### Films that contain oxygen: ionisation energy, minimum direct gap and electron affinity

The table below lists the ionisation energy, minimum direct gap and electron affinity of 8 films that contain oxygen, as calculated with PBE in VASP 6.6.1.

\begin{tabular}{lrrrrr}
\hline
crystal & crystal structure & film & ionisation energy (eV) & minimum direct gap (eV) & electron affinity (eV) \\
\hline
TeO3(11-20) & R-3c & 12.6 Å & 8.6 & 0.2 & 8.41 \\
MgZnO2(11-20) & R-3m & 4.6 Å & 4.4 & 0.2 & 4.14 \\
InCuO2(11-20) & R-3m & 6.7 Å & 4.8 & 0.3 & 4.48 \\
SnSiO4(100) & Pmn2\_1 & 6.0 Å & 7.5 & 1.3 & 6.24 \\
TiO2(001) & – & 9 Å, O at the surface & 6.4 & 2.5 & 3.92 \\
ZrSiO4(100) & I-4m2 & 5.6 Å & 5.9 & 3.2 & 2.70 \\
HfGeO4(001) & I4\_1/a & 10.6 Å & 7.5 & 3.7 & 3.99 \\
CsClO3(100) & Pmn2\_1 & 6.6 Å & 6.3 & 5.3 & 1.13 \\
\hline
\end{tabular}

The table shows a broad inverse tendency: where the minimum direct gap is larger, the electron affinity is usually smaller. One departure concerns SnSiO4(100) and MgZnO2(11-20). With a minimum direct gap of 1.3 eV, SnSiO4(100) exceeds MgZnO2(11-20) (0.2 eV), while its electron affinity, at 6.24 eV, is larger than that of MgZnO2(11-20), at 4.14 eV.